Calculated band gap and electron affinity for films with (0001) faces

Below are band gap and electron affinity of 7 films with (0001) faces. All values were calculated in GPAW 26.7.0 with r2SCAN. Structures were relaxed beforehand with PBE.

\begin{tabular}{lrrrr}
\hline
crystal & crystal structure & film & band gap (eV) & electron affinity (eV) \\
\hline
Ge4Br(0001) & – & 13 Å, H-capped, Br at the surface & 0.258 & 5.43 \\
Ge4F(0001) & – & 13 Å, H-capped, F at the surface & 0.296 & 6.93 \\
Te(0001) & P3\_121 & 6.0 Å & 0.492 & 5.35 \\
In2Se3(0001) & R-3c & 12.6 Å & 0.570 & 5.96 \\
Tl6TeO6(0001) & R-3 & 7.5 Å & 2.121 & 3.65 \\
Ga2O3(0001) & R-3c & 9.1 Å & 3.252 & 3.97 \\
Y2O3(0001) & P-3m1 & 5.9 Å & 4.466 & 2.20 \\
\hline
\end{tabular}

The band gap is largest for Y2O3(0001) (4.466 eV) and smallest for Ge4Br(0001) (0.258 eV). On the whole, the electron affinity is smaller where the band gap is larger. Compared with Ge4Br(0001), Ge4F(0001) has the larger band gap (0.296 eV against 0.258 eV), yet its electron affinity of 6.93 eV is larger than the 5.43 eV of Ge4Br(0001). The 3 crystals that contain oxygen have a mean band gap of 3.280 eV, the others one of 0.404 eV.